Maximum atomic spin moment, maximum shift of a host atom, defect formation energy and outward shift of the neighbours of point defects in crystals that contain iron

For 6 point defects in crystals that contain iron, the table gives the maximum atomic spin moment, maximum shift of a host atom, defect formation energy and outward shift of the neighbours as calculated with PBEsol in GPAW.

| crystal | crystal structure | defect | max. spin moment of an atom (μB) | max. shift of a host atom (Å) | defect formation energy (eV) | mean outward shift of neighbours (Å) |
|---|---|---|---|---|---|---|
| AlFe3 | Fm-3m | Al vacancy, cell of 31 atoms | 2.36 | 0.202 | 2.0 | -0.202 |
| FeRu2Sn | Heusler | Sn vacancy, cell of 31 atoms | 3.01 | 0.169 | 3.7 | -0.169 |
| YHfFe4 | F-43m | Fe vacancy, cell of 23 atoms | 1.76 | 0.133 | 2.8 | 0.045 |
| Hf6Ga2Fe | P-62m | Fe-on-Hf antisite (13-fold site), cell of 27 atoms | 2.29 | 0.111 | 1.4 | -0.041 |
| CrFeB4 | P-6m2 | B vacancy (site 1 of 2), cell of 23 atoms | 0.53 | 0.041 | 2.8 | 0.015 |
| Li2Fe2AsP | P4mm | Fe-on-As antisite, cell of 24 atoms | 2.45 | 0.040 | 3.5 | -0.004 |

In most cases, a larger maximum atomic spin moment goes together with a smaller outward shift of the neighbours. Compare the Sn vacancy in FeRu2Sn with the Al vacancy in AlFe3: the Sn vacancy in FeRu2Sn has the larger maximum atomic spin moment, 3.01 μB against 2.36 μB, while its outward shift of the neighbours of -0.169 Å is larger than the -0.202 Å of the Al vacancy in AlFe3. At the top of the range for maximum atomic spin moment stands the Sn vacancy in FeRu2Sn with 3.01 μB. At the bottom stands the B vacancy in CrFeB4 with 0.53 μB. We treat the defects as neutral and compute their energies for atom exchange with the pure elements.